Calculated distance to the site's neighbours, density of states near the Fermi level and change in volume per atom of zinc-doped crystals that contain gold

For 14 zinc-doped crystals that contain gold, the distance to the site's neighbours, density of states near the Fermi level and change in volume per atom below were calculated with PBEsol in VASP.

```
crystal     crystal structure                      defect  mean distance to neighbours (Å)  DOS within 0.4 eV of the Fermi level (states/eV per atom)  change in volume (%)
Ti3Au                   Pm-3n  Zn-doped, cell of 32 atoms                            2.812                                                       1.08                 -0.32
AgAuPd2                  P2/m  Zn-doped, cell of 32 atoms                            2.787                                                       0.52                 -0.21
In2Au2SnSb               Pmm2  Zn-doped, cell of 24 atoms                            3.064                                                       0.38                 -1.67
CaCdAu2               Heusler  Zn-doped, cell of 32 atoms                            2.994                                                       0.37                 -0.04
Au3Pt              Cu3Au type  Zn-doped, cell of 32 atoms                            2.836                                                       0.36                 -0.16
Au4Pt                    R-3m  Zn-doped, cell of 35 atoms                            2.820                                                       0.33                 -0.09
LaAl3Au                  I4mm  Zn-doped, cell of 25 atoms                            2.603                                                       0.33                 -0.21
AgAuPd2Sn2              P-3m1  Zn-doped, cell of 36 atoms                            2.951                                                       0.30                 -0.20
AgAuSb                 P4/nmm  Zn-doped, cell of 24 atoms                            2.917                                                       0.30                 -0.14
CuAu3              Cu3Au type  Zn-doped, cell of 32 atoms                            2.825                                                       0.30                  0.46
Li2GaAu                 F-43m  Zn-doped, cell of 32 atoms                            2.659                                                       0.30                  0.02
CuAu2                   P-3m1  Zn-doped, cell of 27 atoms                            2.773                                                       0.29                 -0.77
Al2Au            antifluorite  Zn-doped, cell of 24 atoms                            2.589                                                       0.27                 -0.58
Ag3Au              Cu3Au type  Zn-doped, cell of 32 atoms                            2.841                                                       0.27                 -0.40
```

Zn-doped Ti3Au and Zn-doped CuAu3 have nearly the same distance to the site's neighbours (2.812 Å and 2.825 Å), but their density of states near the Fermi level differs clearly: 1.08 states/eV per atom against 0.30 states/eV per atom. No clear link between distance to the site's neighbours and density of states near the Fermi level appears in these data.